## Crystals of space group P4_2/mmc, calculated Poisson's ratio, elastic constant C13 and lattice parameter c

Unnamed-code calculations with PBEsol provided the Poisson's ratio, elastic constant C13 and lattice parameter c of the 11 crystals of space group P4_2/mmc in the table.

```
crystal,Poisson's ratio,C13 (GPa),c (Å)
PdSe,0.4365,102.2,6.41
NiO,0.3759,177.6,4.95
AlWMo2,0.2675,127.1,4.97
TaW3,0.3264,159.6,5.08
NiSe,0.4356,104.3,5.97
PtSe,0.4094,114.5,6.39
ReW3,0.3158,193.4,5.03
TiPtMo2,0.3377,143.6,4.94
TaPtMo2,0.3387,149.9,5.08
CuO,0.4299,144.0,5.09
NbPtMo2,0.3383,152.0,5.03
```

The table shows a tendency for the Poisson's ratio to rise with the lattice parameter c. Although TaW3 has a larger lattice parameter c than NiO (5.08 Å and 4.95 Å), its Poisson's ratio of 0.3264 is lower than the 0.3759 of NiO. Another exception concerns AlWMo2 and TiPtMo2. The lattice parameter c of AlWMo2, 4.97 Å, is larger than that of TiPtMo2, 4.94 Å, yet the Poisson's ratio of AlWMo2, 0.2675, is lower than that of TiPtMo2, 0.3377. The highest and lowest values of the Poisson's ratio are those of PdSe (0.4365) and AlWMo2 (0.2675).